# Table of density of states near the Fermi level and work function for films that contain platinum

Each row is one of 13 films that contain platinum. The columns give the density of states near the Fermi level and work function. These are calculated values (r2SCAN+rVV10, VASP). We did not relax the structures with the same method. The relaxation was done before, with PBEsol.

```
crystal          crystal structure                     film  DOS within 0.2 eV of the Fermi level (states/eV per atom)  work function (eV)
Al4Ni3Pt(110)               P4/mmm                    4.1 Å                                                       0.64                4.95
Fe2PdPt(100)                I4/mmm                    3.8 Å                                                       0.72                4.73
PtMo(001)                     Pmma                    9.8 Å                                                       0.87                5.24
Al4CuPt(110)                  Cmme                    4.4 Å                                                       0.27                4.50
Pd2Pt4Mo3(001)                   –  12 Å, Pd at the surface                                                       0.89                5.20
ZnPt3(111)              Cu3Au type                    4.5 Å                                                       0.91                5.36
VPt4Si2Ge(001)                   –    7 Å, V at the surface                                                       0.47                4.70
Th2CoPt(001)                     –   8 Å, Pt at the surface                                                       0.68                3.58
Li2Pt3B(001)                P4_332                    8.4 Å                                                       0.32                4.50
AgPt3(111)              Cu3Au type                    9.1 Å                                                       0.79                5.37
CoNi2PtSi4(001)             P2_1/m                    7.7 Å                                                       0.43                5.24
Pt2Mo(001)                    Immm                    4.1 Å                                                       1.84                5.77
CoPtO2(11-20)                 R-3m                    5.6 Å                                                       0.37                5.02
```

Crystals with a larger work function tend to have a higher density of states near the Fermi level as well. The trend is not strict. For CoNi2PtSi4(001) the work function is 5.24 eV, for Fe2PdPt(100) it is 4.73 eV. So CoNi2PtSi4(001) has the larger work function. But the density of states near the Fermi level of CoNi2PtSi4(001) (0.43 states/eV per atom) is lower than that of Fe2PdPt(100) (0.72 states/eV per atom).

3 crystals in the table contain molybdenum. Their mean density of states near the Fermi level is 1.20 states/eV per atom. For the others, the mean is 0.56 states/eV per atom. Of all crystals in the table, Pt2Mo(001) has the highest density of states near the Fermi level (1.84 states/eV per atom). Al4CuPt(110) has the lowest density of states near the Fermi level (0.27 states/eV per atom).